### A comparison of bulk modulus, mean nearest-neighbour distance and density across crystals that contain boron

For this report I calculated the bulk modulus, mean nearest-neighbour distance and density of 14 crystals that contain boron, using PBEsol in GPAW 26.7.0, and the results are gathered in the table below.

```
crystal     structure  bulk modulus (GPa)  mean nearest-neighbour distance (Å)  density (g/cm³)
Ga3InB          Pm-3m                  70                               2.4126             6.28
AlBSbAs          Pmm2                  81                               2.2829             4.75
Sc3PbB          Pm-3m                  85                               2.5045             5.92
GaB3As4          Pmm2                 116                               2.1250             5.32
AlB2AsP2        I-4m2                 124                               2.0827             3.42
B3SbAsP          P3m1                 133                               2.0421             5.05
BAs       zinc blende                 141                               2.0682             5.23
YB2C2          P4/mbm                 188                               1.7445             4.50
Lu2HfB6          R-3m                 213                               2.0648            10.47
Sc2TiB6          R-3m                 221                               1.9928             4.02
ScTi2B6          R-3m                 243                               1.9688             4.30
TaNbB2           Amm2                 291                               2.1343            11.01
WB2            P6/mmm                 342                               1.9605            13.10
BN           wurtzite                 388                               1.5586             3.51
```

Broadly speaking, the mean nearest-neighbour distance falls as the bulk modulus rises, though there are some exceptions. TaNbB2 and B3SbAsP are a case where the tendency fails, since TaNbB2 has the higher bulk modulus (291 GPa compared with 133 GPa) but a mean nearest-neighbour distance that is larger (2.1343 Å compared with 2.0421 Å). If the table is split into the 5 crystals that contain arsenic and the remainder, the mean bulk modulus is 119 GPa for the first group and 227 GPa for the second.